For each of 16 crystals of space group Cmcm, the band gap and mean nearest-neighbour distance were calculated with PBEsol, using Quantum ESPRESSO 7.5, and are entered in the table.

| crystal | band gap (eV) | mean nearest-neighbour distance (Å) |
|---|---|---|
| Ta3N5 | 1.14 | 1.9947 |
| SrCuO2 | 0.00 | 2.0257 |
| Y3TaO7 | 3.51 | 2.0851 |
| NaAuO2 | 1.07 | 2.0912 |
| KAuO2 | 1.50 | 2.1677 |
| RbAuO2 | 1.55 | 2.2015 |
| Zr2HfN3 | 0.00 | 2.2476 |
| Au2SiP2 | 0.00 | 2.2837 |
| AgAuS | 0.34 | 2.3933 |
| AgHgS | 0.00 | 2.4511 |
| LaNiSi2 | 0.00 | 2.5187 |
| BaSe2 | 0.00 | 2.7252 |
| YVAl6 | 0.00 | 2.7690 |
| LiAuTe | 0.00 | 2.8204 |
| LaAl | 0.00 | 2.9370 |
| Li | 0.00 | 3.0523 |

Li has the largest mean nearest-neighbour distance, at 3.0523 Å. Ta3N5 has the smallest, at 1.9947 Å. In crystals whose band gap is larger, the mean nearest-neighbour distance is mostly smaller. Against the trend, AgAuS has a mean nearest-neighbour distance of 2.3933 Å, larger than the 2.0257 Å of SrCuO2, even though its band gap of 0.34 eV is larger than the 0.00 eV of SrCuO2.

Band gaps from PBEsol are usually smaller than measured ones.